Table of minimum direct gap and mean nearest-neighbour distance for crystals that contain germanium

The following table covers 10 crystals that contain germanium. The minimum direct gap and mean nearest-neighbour distance given there were calculated in VASP with r2SCAN.

| crystal | structure | minimum direct gap (eV) | mean nearest-neighbour distance (Å) |
|---|---|---|---|
| ZnGe2SnN4 | Cm | 1.071 | 1.90 |
| Si7Ge3 | I-4m2 | 0.599 | 2.38 |
| Hf3GeO8 | Cmmm | 1.941 | 2.12 |
| ZrSi3Ge2N8 | C2 | 2.409 | 1.77 |
| Si3Ge2SnN8 | Pm | 3.060 | 1.77 |
| Ru4Si3Ge | R3 | 0.359 | 2.40 |
| Zr2SiGeO8 | Cm | 4.291 | 1.81 |
| SiGe3O8 | P2 | 3.418 | 1.82 |
| Si5Ge7 | Pm | 0.750 | 2.39 |
| TiGeO4 | Pnc2 | 3.159 | 1.87 |

There is a general tendency for the mean nearest-neighbour distance to be smaller where the minimum direct gap is larger. An exception can be seen in SiGe3O8, whose minimum direct gap (3.418 eV) is larger than that of ZrSi3Ge2N8 (2.409 eV), while its mean nearest-neighbour distance (1.82 Å) is larger than that of ZrSi3Ge2N8 (1.77 Å). Of the crystals in the table, 4 contain oxygen. Their mean minimum direct gap is 3.202 eV, while that of the others is 1.375 eV. The largest minimum direct gap belongs to Zr2SiGeO8 (4.291 eV), and the smallest minimum direct gap to Ru4Si3Ge (0.359 eV).